The table below lists the maximum shift of a host atom and density of states near the Fermi level of 11 point defects in crystals that contain silicon. All values were calculated with PBE using VASP.

```
crystal    crystal structure                                                       defect  max. shift of a host atom (Å)  DOS within 0.4 eV of the Fermi level (states/eV per atom)
ZrSi                    Cmcm                          Zr-on-Si antisite, cell of 28 atoms                            0.2                                                      0.458
WSiC2                 P6_3mc             Si-on-C antisite (3-fold site), cell of 32 atoms                            0.5                                                      0.409
CuSi2P3                 P3m1                            Cu interstitial, cell of 25 atoms                            0.9                                                      0.356
Hf3TaSi8                C222  Hf vacancy (next to 2 Hf, 10 Si and 2 Ta), cell of 23 atoms                            0.2                                                      0.351
CrSi2                 I4/mmm                          Cr-on-Si antisite, cell of 27 atoms                            0.0                                                      0.324
PtSi                    Pnma                          Si-on-Pt antisite, cell of 32 atoms                            0.3                                                      0.296
PdPtSi2               Pmn2_1                   Si vacancy (site 1 of 2), cell of 31 atoms                            0.1                                                      0.262
MoSiGe                  I4mm                          Ge-on-Si antisite, cell of 27 atoms                            0.0                                                      0.197
TaSi3SnC3               Pmm2                            Sn interstitial, cell of 33 atoms                            2.3                                                      0.143
SiGe4C5                   Cm                            Ge interstitial, cell of 31 atoms                            2.0                                                      0.132
SiC                     Imm2             C-on-Si antisite (site 1 of 3), cell of 30 atoms                            0.4                                                      0.050
```

Knowing the maximum shift of a host atom of a crystal here tells us little about its density of states near the Fermi level. Among the crystals, 4 contain carbon. Their mean density of states near the Fermi level is 0.183 states/eV per atom, against 0.321 states/eV per atom for the other crystals.